# Table of volume per atom, effective hole mass and heat capacity at 300 K: crystals that contain sulfur

I used VASP with PBEsol to calculate the volume per atom, effective hole mass and heat capacity at 300 K of the 9 crystals that contain sulfur in this table.

```
crystal    structure  volume per atom (Å³)  hole mass (mₑ)  isobaric heat capacity at 300 K (J/(K·mol of atoms))
Zn3Te2S        I-4m2                 24.83           0.210                                                 23.82
ZnHgS2          P3m1                 22.20           0.173                                                 23.11
BeCd2Te2S      I-4m2                 26.75           0.237                                                 23.03
Mg2TeS          P3m1                 27.50           0.492                                                 22.91
MgHgS2           R3m                 23.95           0.266                                                 22.76
NbCu3S4        P-43m                 19.96           0.751                                                 22.59
Ga2S3             Cc                 21.23           0.676                                                 22.34
Li8SeS3        Pm-3m                 15.66           0.656                                                 21.55
Be4SeS3        P-43m                 14.83           0.420                                                 18.57
```

Of all entries, Zn3Te2S comes out with the highest heat capacity at 300 K (23.82 J/(K·mol of atoms)). The lowest heat capacity at 300 K is that of Be4SeS3, at 18.57 J/(K·mol of atoms). On the whole, the heat capacity at 300 K is higher where the volume per atom is larger.

One pair that does not fit is Mg2TeS (volume per atom 27.50 Å³, heat capacity at 300 K 22.91 J/(K·mol of atoms)) and Zn3Te2S (volume per atom 24.83 Å³, heat capacity at 300 K 23.82 J/(K·mol of atoms)). The volume per atom of Mg2TeS is larger, and still its heat capacity at 300 K is lower. I split the table: the 3 crystals that contain tellurium average 23.25 J/(K·mol of atoms) in heat capacity at 300 K, the remaining ones 21.82 J/(K·mol of atoms).